Calculated electron affinity, ionisation energy and surface energy of films that contain cobalt

This table gathers calculated values of electron affinity, ionisation energy and surface energy for 11 films that contain cobalt. The calculations used PBE and were run in VASP.

| crystal | crystal structure | film | electron affinity (eV) | ionisation energy (eV) | surface energy (J/m²) |
|---|---|---|---|---|---|
| CoIrSiGe(100) | P2_1 | 4.6 Å | 4.711 | 4.76 | 1.4 |
| ZrCoSb(110) | half-Heusler | 4.3 Å | 3.685 | 3.84 | 1.6 |
| Co2PBr(11-20) | P-6m2 | 4.9 Å | 5.228 | 5.24 | 0.5 |
| Zr2Co2SbP(11-20) | R3m | 4.2 Å | 3.431 | 3.55 | 1.6 |
| SrCo2As2(101) | I4/mmm | 3.8 Å | 4.314 | 4.37 | 0.9 |
| CoF3(10-10) | R-3c | 4.4 Å | 8.160 | 8.30 | 0.2 |
| CoP2(010) | P2_1/c | 11.1 Å | 5.028 | 5.13 | 1.6 |
| CoPtSeO(11-20) | R3m | 6.3 Å | 4.962 | 5.03 | 0.6 |
| MgCoO2(100) | Pmn2_1 | 4.9 Å | 3.645 | 3.99 | 0.9 |
| TiCoSb(110) | half-Heusler | 8.3 Å | 4.066 | 4.31 | 1.7 |
| CoSbS(001) | P2_13 | 5.8 Å | 4.378 | 4.44 | 0.7 |

The ionisation energy ranges from 3.55 eV for Zr2Co2SbP(11-20) to 8.30 eV for CoF3(10-10). Crystals with a higher ionisation energy tend to have a larger electron affinity as well. For MgCoO2(100) and ZrCoSb(110) the pattern is reversed: MgCoO2(100) leads in ionisation energy (3.99 eV against 3.84 eV), yet its electron affinity is smaller (3.645 eV against 3.685 eV).